# Notes on maximum atomic spin moment and band gap in crystals of space group R3 that contain oxygen

Calculated maximum atomic spin moment and band gap for 9 crystals of space group R3 that contain oxygen (PBE, CP2K 2026.2). The crystal structures used here come from relaxations done with PBEsol. Mean atomic mass comes straight from the formula, not from the calculations.

| crystal | max. spin moment of an atom (μB) | band gap (eV) | mean atomic mass (u) |
|---|---|---|---|
| Mn3WO6 | 4.565 | 0.842 | 44.46 |
| ScFeBi2O6 | 4.137 | 1.116 | 61.48 |
| HfFe2PbO6 | 3.923 | 1.002 | 59.34 |
| AlFe2SbO6 | 3.870 | 0.243 | 35.64 |
| MnFeSb2O6 | 3.855 | 0.000 | 45.03 |
| TiCo2SnO6 | 2.634 | 0.220 | 38.04 |
| Ti2AlGaO6 | 1.119 | 0.000 | 28.84 |
| La2TiBiO6 | 0.750 | 0.579 | 63.07 |
| CrNiBi2O6 | 0.000 | 0.000 | 62.46 |

Where the band gap is larger, the maximum atomic spin moment tends to be larger as well. La2TiBiO6 goes against this: its band gap is larger than that of MnFeSb2O6 (0.579 eV against 0.000 eV), yet its maximum atomic spin moment of 0.750 μB is smaller than the 3.855 μB of MnFeSb2O6.